**Band gap on the k-point mesh and maximum atomic spin moment for a set of crystals of three elements**

For 13 crystals of three elements, the following table gives the band gap on the k-point mesh and maximum atomic spin moment as calculated with r2SCAN in VASP. The calculations start from crystal structures relaxed with PBE+U. Zero stands for any gap under 0.1 eV.

```
crystal	structure	gap on the k-point mesh (eV)	max. spin moment of an atom (μB)
Zr2Fe4O9	P3c1	0.00	4.02
CaMn6O8	Fm-3m	0.00	4.12
CoAu2F8	P2_1/c	0.95	2.77
Al3NiO6	Pc	0.00	1.00
Nb2MnO7	Cm	0.00	2.90
K4FeO3	C2/m	0.56	3.54
Sr4Mn3F14	P-62m	3.43	4.61
MnSn2O5	Cmcm	0.00	4.52
V3Pd2O9	Cc	0.32	0.95
Na2V9O19	C2/m	0.00	1.33
MnPdO3	Pmma	0.10	4.29
Mn4B6O15	P1	0.86	3.80
CaCo2O3	Pmmn	1.22	2.54
```

The maximum atomic spin moment is largest for Sr4Mn3F14, at 4.61 μB, and smallest for V3Pd2O9, at 0.95 μB. In this table, the maximum atomic spin moment does not follow the band gap on the k-point mesh in any clear way. For the crystals that contain manganese, 6 in number, the mean maximum atomic spin moment is 4.04 μB, while the remaining crystals average 2.31 μB.